# Calculated Young's modulus, linear thermal expansion coefficient at 300 K, heat capacity at 300 K and Grüneisen parameter of crystals that contain antimony

Listed below are the Young's modulus, linear thermal expansion coefficient at 300 K, heat capacity at 300 K and Grüneisen parameter of 15 crystals that contain antimony, as calculated with PET-OMAD-S in UPET 0.3.1.

| crystal | structure | Young's modulus (GPa) | linear thermal expansion at 300 K (×10⁻⁶/K) | isobaric heat capacity at 300 K (J/(K·mol of atoms)) | Grüneisen parameter at 300 K |
|---|---|---|---|---|---|
| B2SbP | P-4m2 | 221.8 | 4.35 | 17.2 | 0.854 |
| B3SbAs2 | I-4m2 | 213.4 | 4.06 | 18.0 | 0.734 |
| Al3GaSb4 | Pm | 67.5 | 4.12 | 23.1 | 0.472 |
| Li3Sb | Fm-3m | 55.1 | 35.48 | 23.1 | 1.629 |
| AlGa2SbAs2 | I-4m2 | 83.4 | 5.93 | 23.2 | 0.659 |
| Sc2SbP | P4/mmm | 116.3 | 10.56 | 23.5 | 1.507 |
| Ti3Sb | Pm-3n | 97.5 | 11.63 | 24.0 | 1.689 |
| K4Mg4SbP3 | I4mm | 43.7 | 23.27 | 24.0 | 1.260 |
| Sc4Sb3P | Pm-3m | 99.9 | 16.39 | 24.2 | 2.106 |
| CaMgCdSb2 | P3m1 | 60.2 | 15.12 | 24.5 | 1.317 |
| InNiSb | half-Heusler | 77.4 | 15.10 | 24.8 | 2.007 |
| Mg2Ag2BiSb | P-4m2 | 40.5 | 18.34 | 24.9 | 1.894 |
| BaAuSb | P6_3/mmc | 69.2 | 14.58 | 25.0 | 1.447 |
| Mg4Ag4BiSb3 | P-43m | 42.1 | 20.24 | 25.0 | 2.095 |
| YAgSb2 | P4/nmm | 89.9 | 16.53 | 25.0 | 1.988 |

- An inverse relation between linear thermal expansion coefficient at 300 K and Young's modulus is seen: the crystals with a larger linear thermal expansion coefficient at 300 K mostly show a lower Young's modulus.
- One deviation is seen for Sc4Sb3P compared with Al3GaSb4: the linear thermal expansion coefficient at 300 K is larger for Sc4Sb3P (16.39 ×10⁻⁶/K) than for Al3GaSb4 (4.12 ×10⁻⁶/K), whereas the Young's modulus of Sc4Sb3P (99.9 GPa) is higher than that of Al3GaSb4 (67.5 GPa).
- Likewise, the linear thermal expansion coefficient at 300 K of Li3Sb is larger than that of Mg2Ag2BiSb (35.48 ×10⁻⁶/K compared with 18.34 ×10⁻⁶/K), whereas its Young's modulus is higher (55.1 GPa against 40.5 GPa).
- For the remaining crystals the mean Young's modulus is 108.3 GPa, whereas for the 4 crystals that contain magnesium it is 46.6 GPa.